# Crystals that contain lithium, electronic permittivity and maximum zone-centre phonon frequency without LO shift

For 8 crystals that contain lithium, we calculated the electronic permittivity and maximum zone-centre phonon frequency without LO shift with PBEsol, using VASP. The results are collected in the following table. No calculation is involved in the mean atomic mass. It is fixed by the formula.

```
crystal    structure  electronic relative permittivity  max. phonon at Γ, no LO shift (cm⁻¹)  mean atomic mass (u)
LiScO2          Pnma                               3.8                                 683.1                 20.97
Li2TaBiO6         R3                               6.2                                 771.0                 49.98
LiI        rock salt                               4.3                                 161.3                 66.92
CsLiMoO4       F-43m                               2.6                                 943.0                 42.83
Li2CO3          C2/m                               2.7                                1469.2                 12.31
LiHO             R3m                               2.6                                3528.2                  7.98
NaLiH4N2        Fdd2                               2.8                                3369.2                  7.75
LiCuI2        Pmn2_1                               4.6                                 322.3                 81.07
```

In most cases, the crystal with the higher mean atomic mass has the lower maximum zone-centre phonon frequency without LO shift. This does not hold for Li2TaBiO6 and LiScO2. The mean atomic mass of Li2TaBiO6 is higher (49.98 u against 20.97 u), but its maximum zone-centre phonon frequency without LO shift of 771.0 cm⁻¹ is higher than the 683.1 cm⁻¹ of LiScO2. LiHO has the highest maximum zone-centre phonon frequency without LO shift of all entries (3528.2 cm⁻¹), while LiI has the lowest (161.3 cm⁻¹).